## Results for crystals of two elements: volumes per atom

Calculations with BLYP in VASP 6.6.1 give the volumes per atom of 10 crystals of two elements, collected in the table. The column of mean atomic mass is derived from the formula alone.

```
crystal    structure  mean atomic mass (u)  volume per atom (Å³)
BN       zinc blende                    12                  6.06
CO2            I-42d                    15                  8.08
TaN            P-62m                    97                 11.99
BP       zinc blende                    21                 12.12
HfC        rock salt                    95                 12.98
BAs      zinc blende                    43                 14.54
NbCu       rock salt                    78                 17.63
NiTe       NiAs type                    93                 20.16
InPd       rock salt                   111                 22.36
NdTe     zinc blende                   136                 51.63
```

Crystals with a larger volume per atom tend to have a higher mean atomic mass as well. The trend does not hold for BAs and TaN. Although the volume per atom of BAs is larger (14.54 Å³ versus 11.99 Å³), its mean atomic mass, 43 u, is lower than that of TaN, 97 u. The volume per atom grows steadily as one element descends its group: BN 6.06 Å³, BP 12.12 Å³, BAs 14.54 Å³.